**The maximum shift of a host atom and outward shift of the neighbours of point defects in crystals that contain silver**

For 9 point defects in crystals that contain silver, the maximum shift of a host atom and outward shift of the neighbours were calculated with PBE, using VASP 6.6.1. The table collects the results.

```
crystal      crystal structure                                                                        defect  max. shift of a host atom (Å)  mean outward shift of neighbours (Å)
CuAgO                     Cmme                                           Cu-on-Ag antisite, cell of 24 atoms                           0.28                                  -0.3
Cu5Ag3O4                  P2/m                                    Ag vacancy (site 2 of 3), cell of 23 atoms                           0.18                                  -0.2
Na5AgTeO2               P4/mmm                                                   O vacancy, cell of 35 atoms                           0.16                                  -0.1
NaAg2SbS4                I-42m                                                  Na vacancy, cell of 31 atoms                           0.13                                  -0.1
Ag5Pb2O6                 P-31m                                                   O vacancy, cell of 25 atoms                           0.40                                  -0.1
Na2Ag2BrCl3               Pmm2  Cl-on-Br antisite, +2.4% biaxial strain in the (001) plane, cell of 32 atoms                           0.10                                  -0.1
AlAg                    P4/mmm                          Ag vacancy (next to 8 Ag and 4 Al), cell of 23 atoms                           0.09                                   0.0
AgAu                   WC type                                           Au-on-Ag antisite, cell of 36 atoms                           0.01                                   0.0
InAgAu3                   P3m1             In-on-Au antisite (next to 3 Ag, 6 Au and 2 In), cell of 30 atoms                           0.11                                   0.0
```

Of all entries, the O vacancy in Ag5Pb2O6 shows the largest maximum shift of a host atom and the Au-on-Ag antisite in AgAu the smallest maximum shift of a host atom. The maximum shift of a host atom and the outward shift of the neighbours tend to move in opposite directions: a larger maximum shift of a host atom usually comes with a smaller outward shift of the neighbours. The tendency does not hold for the O vacancy in Ag5Pb2O6 and the Ag vacancy in Cu5Ag3O4. The maximum shift of a host atom of the O vacancy in Ag5Pb2O6 is larger (0.40 Å against 0.18 Å), but its outward shift of the neighbours is larger (-0.1 Å against -0.2 Å). Among the 4 crystals that contain oxygen, the mean maximum shift of a host atom is 0.26 Å. The other crystals give a mean of 0.09 Å.